Calculated surface energy and mean nearest-neighbour distance of films with (100) faces

The table below lists the surface energy and mean nearest-neighbour distance of 6 films with (100) faces. All values were calculated with Tersoff in LAMMPS.

```
crystal    crystal structure   film  surface energy (J/m²)  mean nearest-neighbour distance (Å)
SiO2(100)             Pna2_1  5.1 Å                   2.34                                1.654
Si2C(100)               Imm2  6.4 Å                   1.65                                1.922
SiC(100)                Pmma  4.5 Å                   1.62                                1.754
Si3C(100)               Fmm2  6.8 Å                   1.58                                1.887
Si9C(100)               Imm2  7.3 Å                   1.25                                2.124
Si5C(100)               Imm2  7.1 Å                   1.25                                2.001
```

The largest mean nearest-neighbour distance in the table belongs to Si9C(100) (2.124 Å), and the smallest belongs to SiO2(100) (1.654 Å). In most cases, a larger mean nearest-neighbour distance goes together with a lower surface energy. Comparing Si2C(100) with SiC(100) shows an exception. The mean nearest-neighbour distance of Si2C(100) is larger (1.922 Å against 1.754 Å), while its surface energy is higher (1.65 J/m² against 1.62 J/m²).